Calculations with r2SCAN+D3(BJ) in VASP give the density, formation energy and mean nearest-neighbour distance of 6 crystals that contain ruthenium. The table collects the results. One column differs in kind. The mean atomic mass follows from the formula and is not a calculated result.

```
crystal           density (g/cm³)  formation energy (eV/atom)  mean atomic mass (u)  mean nearest-neighbour distance (Å)
RuS4 (C2/c)                   3.5                        0.07                 45.86                                2.068
RuO4 (C2/c)                   3.8                       −0.71                 33.01                                1.688
RuS2 (P6_3/mmc)               5.2                       −0.28                 55.06                                2.365
RuS2 (CdI2 type)              5.5                       −0.34                 55.06                                2.357
RuS2 (Pa-3)                   6.2                       −0.81                 55.06                                2.231
RuSe4 (C2/m)                  6.5                       −0.20                 83.39                                2.424
```

A trend is visible. Crystals with a higher density mostly show a higher mean atomic mass. RuO4 is an exception. Its density is higher than that of RuS4 (3.8 g/cm³ against 3.5 g/cm³). Yet its mean atomic mass, 33.01 u, is lower than that of RuS4, 45.86 u.

For RuS4, the volume per atom is 21.919 Å³. For RuO4, it is 14.550 Å³. This difference outweighs the heavier atoms of RuS4. As a result, RuS4 is the less dense crystal. Of all entries, RuSe4 has the highest density (6.5 g/cm³). At the other end stands RuS4, with 3.5 g/cm³.